Listed here are change in volume per atom and distance to the site's neighbours for 13 point defects in crystals that contain titanium. They were obtained from calculations with MACE at the MACE-MPA-0 level.

```json
[
  {"crystal": "TiNbAlC", "crystal structure": "P-3m1", "defect": "25% Zn", "change in volume (%)": 0.3, "mean distance to neighbours (Å)": 2.9999},
  {"crystal": "Ti2AuPd", "crystal structure": "Pmm2", "defect": "25% Ga", "change in volume (%)": -1.1, "mean distance to neighbours (Å)": 2.8135},
  {"crystal": "TiMo", "crystal structure": "CsCl type", "defect": "Zr-doped, cell of 32 atoms", "change in volume (%)": 1.6, "mean distance to neighbours (Å)": 2.8112},
  {"crystal": "TiRu5W4", "crystal structure": "P4/mmm", "defect": "12.5% Ta", "change in volume (%)": 0.8, "mean distance to neighbours (Å)": 2.8091},
  {"crystal": "TiTaNbN3", "crystal structure": "P-6m2", "defect": "16.7% Bi", "change in volume (%)": 4.2, "mean distance to neighbours (Å)": 2.3773},
  {"crystal": "HfTiO4", "crystal structure": "P2/c", "defect": "25% Bi", "change in volume (%)": 5.7, "mean distance to neighbours (Å)": 2.2379},
  {"crystal": "Ti3Nb3Al2C4", "crystal structure": "P3m1", "defect": "11.1% Sc", "change in volume (%)": 1.0, "mean distance to neighbours (Å)": 2.2160},
  {"crystal": "ZrHf2TiN4", "crystal structure": "Pmmm", "defect": "12.5% C", "change in volume (%)": 0.6, "mean distance to neighbours (Å)": 2.1961},
  {"crystal": "SrTiO3", "crystal structure": "I4/mcm", "defect": "Y-doped, cell of 40 atoms", "change in volume (%)": 3.8, "mean distance to neighbours (Å)": 2.1800},
  {"crystal": "Ti2CrN3", "crystal structure": "P-3m1", "defect": "12.5% W", "change in volume (%)": 0.3, "mean distance to neighbours (Å)": 2.1395},
  {"crystal": "Ba2TiSnO6", "crystal structure": "Pmm2", "defect": "Fe-doped, cell of 40 atoms", "change in volume (%)": 0.1, "mean distance to neighbours (Å)": 2.0469},
  {"crystal": "Ti3SnO8", "crystal structure": "Immm", "defect": "12.5% N", "change in volume (%)": 2.8, "mean distance to neighbours (Å)": 2.0072},
  {"crystal": "Ti3Al2Mo3C4", "crystal structure": "P3m1", "defect": "16.7% Mn", "change in volume (%)": -1.5, "mean distance to neighbours (Å)": 1.9417}
]
```

The change in volume per atom ranges from −1.5 % for Ti3Al2Mo3C4 with 16.7% Mn to 5.7 % for HfTiO4 with 25% Bi. In these data the distance to the site's neighbours is not a useful indicator of the change in volume per atom. ZrHf2TiN4 with 12.5% C and Y-doped SrTiO3 have nearly the same distance to the site's neighbours (2.1961 Å and 2.1800 Å) but clearly different changes in volume per atom (0.6 % and 3.8 %). Averaged over the 4 crystals that contain oxygen, the change in volume per atom is 3.1 %, against 0.7 % for the remaining crystals.